# Computed values of density of states near the Fermi level and substitution energy for indium-doped crystals

The following values of density of states near the Fermi level and substitution energy were obtained from r2SCAN calculations in GPAW 26.7.0 for 15 indium-doped crystals.

```
crystal,crystal structure,defect,DOS within 0.4 eV of the Fermi level (states/eV per atom),substitution energy (eV)
Ni4Pd3SiGe4,I4mm,"In-doped, cell of 24 atoms",0.4,1.3
Ge5C,I-4m2,"In-doped, cell of 30 atoms",0.1,-2.8
Li2Si,R-3m,"In-doped, cell of 24 atoms",0.2,0.2
HfWO4,Cmmm,"In-doped, cell of 24 atoms",0.5,-2.1
CaSi2,R-3m,"In-doped, cell of 24 atoms",0.1,0.5
Zr3TiSi4,Pm,"In-doped, cell of 32 atoms",0.3,1.8
SiGeSn,P3m1,"In-doped, cell of 24 atoms",0.1,0.6
Nb3Sn,Pm-3n,"In-doped, cell of 32 atoms",1.1,0.7
CaNiGe,P4/nmm,"In-doped, cell of 24 atoms",0.6,0.6
Si3Sn2C,P3m1,"In-doped, cell of 24 atoms",0.2,0.7
TaSiC2,P3m1,"In-doped, cell of 36 atoms",0.3,1.2
Li4Mg3Cd,R-3m,"In-doped, cell of 32 atoms",0.3,-0.9
TiAl6W,C2/m,"In-doped, cell of 24 atoms",0.3,1.1
Mg2Pb,antifluorite,"In-doped, cell of 24 atoms",0.1,0.9
Si,I4_1/amd,"In-doped, cell of 48 atoms",0.4,0.5
```

No clear connection between the density of states near the Fermi level and the substitution energy can be seen among these crystals. The highest substitution energy in the table belongs to In-doped Zr3TiSi4, at 1.8 eV, and the lowest to In-doped Ge5C, at −2.8 eV.

Only neutral defects are treated here, and the energies assume that atoms are exchanged with the pure elements.